**Gap between filled and empty levels and outward shift of the neighbours across point defects in crystals that contain calcium**

The table below covers 10 point defects in crystals that contain calcium. The gap between filled and empty levels and outward shift of the neighbours in it were calculated with PBEsol, using VASP.

| crystal | crystal structure | defect | gap between filled and empty levels (eV) | mean outward shift of neighbours (Å) |
|---|---|---|---|---|
| CaMg4O5 | R-3m | Ca-on-Mg antisite (site 2 of 2), cell of 40 atoms | 4.243 | 0.10 |
| CaTeO4 | I4_1/a | O vacancy, cell of 23 atoms | 2.180 | -0.17 |
| CaMg2Bi2 | P-3m1 | Mg-on-Ca antisite, cell of 30 atoms | 0.221 | -0.09 |
| CaV2O6 | C2/m | O vacancy (site 2 of 3), cell of 26 atoms | 0.116 | 0.14 |
| Ca3In2As4 | Pnnm | Ca vacancy (10-fold site), cell of 35 atoms | 0.000 | -0.01 |
| Ca2BrN | R-3m | N vacancy, cell of 27 atoms | 0.000 | 0.15 |
| CaLiN | Pnma | Ca-on-Li antisite, cell of 24 atoms | 0.000 | 0.09 |
| Ca2AsH | P4/mmm | As vacancy, cell of 31 atoms | 0.000 | 0.07 |
| CsCaF3 | cubic perovskite | Ca vacancy, cell of 34 atoms | 0.000 | 0.15 |
| Ca2Mg4Bi3As | P3m1 | Mg vacancy (site 1 of 4), cell of 29 atoms | 0.000 | -0.14 |

So here the outward shift of the neighbours doesn't follow the gap between filled and empty levels in any obvious way.